For each of 8 crystals that contain cobalt, the table gives the elastic constant C12, elastic constant C44, mean nearest-neighbour distance and maximum zone-centre phonon frequency without LO shift as calculated with MEAM in LAMMPS.

```
crystal             C12 (GPa)  C44 (GPa)  mean nearest-neighbour distance (Å)  max. phonon at Γ, no LO shift (cm⁻¹)
CoPt (CsCl type)        441.7        175                                2.577                                302.25
Fe2CoNi (I-4m2)         181.2        100                                2.524                                288.81
Fe2Co3Ni3 (P-4m2)       163.7        100                                2.515                                300.60
CoCu3 (Cu3Au type)      124.9         87                                2.555                                222.97
CoNi3 (R-3m)            136.4         81                                2.490                                307.64
CoNi2 (CdI2 type)       140.4         81                                2.490                                278.21
FeCo3Ni (R3m)           142.9         70                                2.495                                281.25
MnCoNi2 (R3m)           151.8         15                                2.418                                311.27
```

The values of mean nearest-neighbour distance span the interval between MnCoNi2, with 2.418 Å, and CoPt, with 2.577 Å. There is a general tendency for a larger mean nearest-neighbour distance to be accompanied by a higher elastic constant C44. Compare CoCu3 with Fe2Co3Ni3: the mean nearest-neighbour distance is 2.555 Å for CoCu3 and 2.515 Å for Fe2Co3Ni3, so larger for CoCu3, whereas the elastic constant C44 of CoCu3, 87 GPa, is lower than that of Fe2Co3Ni3, 100 GPa.